Unnamed-code calculations with PBEsol gave the Young's modulus and elastic constant C13 of the 10 crystals of two elements in the table.

```json
[
  {"crystal": "Ga7In (I4/mmm)", "Young's modulus (GPa)": 30.2, "C13 (GPa)": 53.5},
  {"crystal": "InAu (NiAs type)", "Young's modulus (GPa)": 34.1, "C13 (GPa)": 81.2},
  {"crystal": "CdO (wurtzite)", "Young's modulus (GPa)": 45.9, "C13 (GPa)": 91.2},
  {"crystal": "InAu2 (I4/mmm)", "Young's modulus (GPa)": 52.8, "C13 (GPa)": 107.2},
  {"crystal": "AuSn (NiAs type)", "Young's modulus (GPa)": 64.3, "C13 (GPa)": 65.8},
  {"crystal": "PtAs (NiAs type)", "Young's modulus (GPa)": 75.5, "C13 (GPa)": 121.6},
  {"crystal": "Nb2Mo (I4/mmm)", "Young's modulus (GPa)": 168.4, "C13 (GPa)": 142.0},
  {"crystal": "TaRh (P4/mmm)", "Young's modulus (GPa)": 254.5, "C13 (GPa)": 192.9},
  {"crystal": "TaIr (P4/mmm)", "Young's modulus (GPa)": 321.2, "C13 (GPa)": 220.4},
  {"crystal": "TaPt (P4/mmm)", "Young's modulus (GPa)": 338.2, "C13 (GPa)": 191.6}
]
```

The highest elastic constant C13 belongs to TaIr, at 220.4 GPa, and the lowest elastic constant C13 to Ga7In, at 53.5 GPa. Crystals with a higher elastic constant C13 tend to have a higher Young's modulus. Not every pair fits. Although the elastic constant C13 of CdO is higher than that of AuSn (91.2 GPa, 65.8 GPa), its Young's modulus, 45.9 GPa, is lower than the 64.3 GPa of AuSn. The 3 crystals that contain tantalum have a mean elastic constant C13 of 201.6 GPa, the others one of 94.6 GPa.